# Calculated elastic constant C13, volume per atom and Poisson's ratio of crystals of space group P31m

We calculated elastic constant C13, volume per atom and Poisson's ratio for 8 crystals of space group P31m with PBE. The unnamed code was used for all runs. The results are listed below.

| crystal | C13 (GPa) | volume per atom (Å³) | Poisson's ratio |
|---|---|---|---|
| Al5GaSb6 | 22 | 30.1 | 0.255 |
| Al5GaAs6 | 30 | 23.5 | 0.255 |
| Zn3Hg3TeSe3S2 | 31 | 26.6 | 0.332 |
| Zn3Cd3TeSe3S2 | 32 | 26.3 | 0.327 |
| Al5GaP6 | 39 | 20.9 | 0.262 |
| Al6As3P2N | 40 | 19.8 | 0.266 |
| ScAl2In3N6 | 90 | 13.9 | 0.307 |
| Al5GaN6 | 93 | 10.8 | 0.244 |

Al5GaSb6 and Al5GaN6 mark the two ends of the volume per atom range. The value is 30.1 Å³ for Al5GaSb6 and 10.8 Å³ for Al5GaN6. A larger volume per atom tends to go with a lower elastic constant C13. This is a tendency, not a strict rule. The tendency does not hold for Zn3Hg3TeSe3S2 and Al5GaAs6. Here Zn3Hg3TeSe3S2 has the larger volume per atom, 26.6 Å³ against 23.5 Å³, but a higher elastic constant C13, 31 GPa against 30 GPa. The mean volume per atom is 14.8 Å³ for crystals that contain nitrogen, of which there are 3. For the rest it is 25.5 Å³.